Calculated minimum direct gap, mean nearest-neighbour distance and effective hole mass for crystals of four elements

Below you find the minimum direct gap, mean nearest-neighbour distance and effective hole mass for 15 crystals of four elements. The numbers are calculated values. We used r2SCAN in the unnamed plane-wave code.

| crystal | structure | minimum direct gap (eV) | mean nearest-neighbour distance (Å) | hole mass (mₑ) |
|---|---|---|---|---|
| Hf4TeSe2S5 | Cm | 0.316 | 2.598 | 0.420 |
| YSc2GaN4 | I4/mmm | 0.900 | 2.175 | 0.426 |
| MgZn3Te2Se2 | P3m1 | 0.982 | 2.544 | 0.339 |
| Al7Sb2As2P3 | R3m | 0.990 | 2.445 | 0.314 |
| Al3Ga3Sb2As4 | Cm | 1.068 | 2.488 | 0.175 |
| Mg2Zn2CdSe5 | Imm2 | 1.997 | 2.526 | 0.477 |
| BeCdSeS | Pmm2 | 2.043 | 2.291 | 0.404 |
| Sc2TaBiO8 | I-4 | 2.145 | 1.995 | 1.977 |
| TiSnPb2O6 | P4mm | 2.744 | 2.051 | 0.633 |
| Lu2GaInO6 | P-6m2 | 2.826 | 2.050 | 1.289 |
| SrAlGaS4 | P4/nbm | 3.427 | 2.390 | 0.905 |
| CaZr2PbO6 | Cmmm | 3.428 | 2.186 | 0.534 |
| YScAl2O6 | I-42m | 3.476 | 1.937 | 1.108 |
| Al2GaB2N5 | R3m | 4.083 | 1.696 | 0.677 |
| Ca3MgC4N8 | R-3m | 4.320 | 1.511 | 0.921 |

Ca3MgC4N8 has the largest minimum direct gap in the table, at 4.320 eV. Hf4TeSe2S5 has the smallest minimum direct gap, at 0.316 eV. Compare the mean nearest-neighbour distance with the minimum direct gap. On the whole, a larger mean nearest-neighbour distance comes with a smaller minimum direct gap. Compare Mg2Zn2CdSe5 with YSc2GaN4. The mean nearest-neighbour distance is 2.526 Å for Mg2Zn2CdSe5 and 2.175 Å for YSc2GaN4. By the tendency, you would expect the opposite of what we find: the minimum direct gap of Mg2Zn2CdSe5 is larger, 1.997 eV against 0.900 eV. Here is a pair with almost the same mean nearest-neighbour distance: YSc2GaN4 at 2.175 Å, CaZr2PbO6 at 2.186 Å. The minimum direct gap tells them apart. It is 0.900 eV for YSc2GaN4 and 3.428 eV for CaZr2PbO6.